The table below lists the Poisson's ratio and bulk modulus of 12 crystals of space group P2/m that contain niobium, all calculated with PET-OMAD-S in UPET 0.3.1.

\begin{tabular}{lrr}
\hline
crystal & Poisson's ratio & bulk modulus (GPa) \\
\hline
TaNbSb4 & 0.232 & 104.5 \\
Ta5Nb & 0.427 & 171.5 \\
TiNbMo2 & 0.378 & 185.1 \\
NbW3Si8 & 0.195 & 200.7 \\
TiNbMo4 & 0.349 & 213.2 \\
NbWMo2 & 0.340 & 242.1 \\
TiNbC2 & 0.247 & 252.2 \\
Ti3TaNb2C6 & 0.244 & 255.6 \\
Ti3Ta2NbC6 & 0.243 & 260.4 \\
Hf5Nb3N8 & 0.268 & 265.4 \\
HfTa2NbC4 & 0.262 & 280.1 \\
HfTaNb2N4 & 0.281 & 304.6 \\
\hline
\end{tabular}

If you compare the bulk modulus with the Poisson's ratio crystal by crystal, no clear trend appears. If we separate out the 3 crystals that contain hafnium, their bulk modulus averages 283.4 GPa, against 209.5 GPa for the others. The bulk modulus is highest for HfTaNb2N4 (304.6 GPa) and lowest for TaNbSb4 (104.5 GPa).